## Mean nearest-neighbour distance, density and band gap of crystals that contain oxygen

Each of the 12 crystals that contain oxygen in the table was calculated with AM05 using Quantum ESPRESSO, and the columns give their mean nearest-neighbour distance, density and band gap.

| crystal | structure | mean nearest-neighbour distance (Å) | density (g/cm³) | band gap (eV) |
|---|---|---|---|---|
| AlInO3 | I4/mcm | 1.939 | 6.33 | 0.854 |
| MgTa2SnO8 | Amm2 | 1.922 | 6.34 | 2.227 |
| Y2MgO4 | I4/mmm | 2.025 | 5.32 | 3.111 |
| SiO2 | Fd-3m | 1.611 | 1.94 | 5.607 |
| PdO | P4_2/mmc | 2.031 | 8.14 | 0.000 |
| LaYAl2O6 | P4/mmm | 2.010 | 6.04 | 3.099 |
| TiO2 | rutile | 1.941 | 4.28 | 1.926 |
| Ca3GeO | Pm-3m | 2.536 | 3.37 | 0.000 |
| TiO2 | I4_1/amd | 1.932 | 3.88 | 2.127 |
| TiSiN2O | P2_1 | 1.717 | 2.81 | 2.474 |
| CO2 | P3_121 | 1.391 | 3.40 | 6.152 |
| CaTiO3 | cubic perovskite | 2.085 | 3.95 | 1.890 |

Y2MgO4 and PdO have nearly the same mean nearest-neighbour distance (2.025 Å and 2.031 Å), but clearly different values of band gap, 3.111 eV and 0.000 eV. As a rule, though not always, a crystal with a larger mean nearest-neighbour distance has a smaller band gap. The trend does not hold for Y2MgO4 and TiO2 (I4_1/amd). With 2.025 Å, Y2MgO4 has the larger mean nearest-neighbour distance (against 1.932 Å for TiO2 (I4_1/amd)), but its band gap is larger: 3.111 eV against 2.127 eV.